Below are 12 crystals of space group Pm with their mean nearest-neighbour distance and formation energy. The values come from rev-vdW-DF2 calculations in VASP. The mean atomic mass needs no calculation beyond the formula itself.

| crystal | mean nearest-neighbour distance (Å) | formation energy (eV/atom) | mean atomic mass (u) |
|---|---|---|---|
| W2Sn2Te7Se | 2.72 | -0.0183 | 131 |
| Ge2Sb4Te7Se | 2.97 | -0.1307 | 115 |
| Hg4SeS3 | 2.42 | -0.1531 | 122 |
| Ge2Sb4Te5S3 | 2.79 | -0.1641 | 98 |
| Sb5As3Se12 | 2.61 | -0.1936 | 89 |
| Ge5Sn3Se4S4 | 2.54 | -0.3909 | 73 |
| SnPb3Te2Se2 | 3.05 | -0.4340 | 144 |
| Sn8Se7S | 2.76 | -0.4899 | 96 |
| Sn3Pb5TeSe7 | 2.99 | -0.5024 | 130 |
| TiSnSe3S | 2.54 | -0.7475 | 73 |
| Mo4TeSe4S3 | 2.48 | -0.7475 | 77 |
| WSiSb2O8 | 1.77 | -1.9617 | 49 |

The mean nearest-neighbour distance ranges from 1.77 Å for WSiSb2O8 to 3.05 Å for SnPb3Te2Se2. Where the mean atomic mass is higher, the mean nearest-neighbour distance is mostly larger too. The tendency does not hold for Hg4SeS3 and Sb5As3Se12. Although Hg4SeS3 has the higher mean atomic mass of the two (122 u, 89 u), its mean nearest-neighbour distance of 2.42 Å is smaller than the 2.61 Å of Sb5As3Se12. Likewise, W2Sn2Te7Se and Ge2Sb4Te7Se do not follow the pattern. W2Sn2Te7Se has the higher mean atomic mass, 131 u against 115 u. Its mean nearest-neighbour distance, however, is smaller than the one obtained for Ge2Sb4Te7Se: 2.72 Å compared with 2.97 Å. Calculations of this kind do not show whether all of these crystals can be made, and some exist only on paper.